Crystals of space group R3m that contain nitrogen: Fermi velocity, density of states near the Fermi level, formation energy and lattice parameter a

Here 11 crystals of space group R3m that contain nitrogen are set side by side by their Fermi velocity, density of states near the Fermi level, formation energy and lattice parameter a. Every value was computed with LDA using SIESTA.

| crystal | mean Fermi velocity (×10⁵ m/s) | DOS within 0.2 eV of the Fermi level (states/eV per atom) | formation energy (eV/atom) | a (Å) |
|---|---|---|---|---|
| TiRuCN | 2.300 | 0.7 | -0.7372 | 3.0577 |
| InAuIN | 2.967 | 0.4 | 0.2158 | 3.6544 |
| VWN | 3.522 | 0.6 | -0.9126 | 2.8146 |
| RuWN | 3.603 | 0.5 | -0.3149 | 2.8510 |
| WMoN | 4.165 | 0.5 | -0.6163 | 2.8636 |
| B2SbN | 4.607 | 0.2 | 0.4816 | 3.1877 |
| NbVCN | 4.735 | 0.4 | -1.1116 | 3.0207 |
| ZrTiCN | 6.715 | 0.3 | -1.6868 | 3.1266 |
| TiTaCN | 7.049 | 0.3 | -1.4932 | 3.0457 |
| ZrTaCN | 7.657 | 0.3 | -1.4934 | 3.1642 |
| HfTaCN | 8.064 | 0.3 | -1.5117 | 3.1458 |

The Fermi velocity spans a range from 2.300 ×10⁵ m/s for TiRuCN up to 8.064 ×10⁵ m/s for HfTaCN. Broadly speaking, a higher Fermi velocity goes hand in hand with a lower density of states near the Fermi level in this table. The trend does not always hold. TiTaCN has a higher Fermi velocity than B2SbN (7.049 ×10⁵ m/s against 4.607 ×10⁵ m/s), yet its density of states near the Fermi level is higher: 0.3 states/eV per atom compared with 0.2 states/eV per atom. A second exception involves RuWN and InAuIN: RuWN has the higher Fermi velocity, 3.603 ×10⁵ m/s against 2.967 ×10⁵ m/s, yet its density of states near the Fermi level is higher, at 0.5 states/eV per atom compared with 0.4 states/eV per atom for InAuIN. Averaged over the 3 crystals that contain tantalum, the Fermi velocity comes to 7.590 ×10⁵ m/s. The remaining crystals average 4.077 ×10⁵ m/s. Calculations like these do not establish that every crystal listed can be made, and some exist only as theoretical proposals.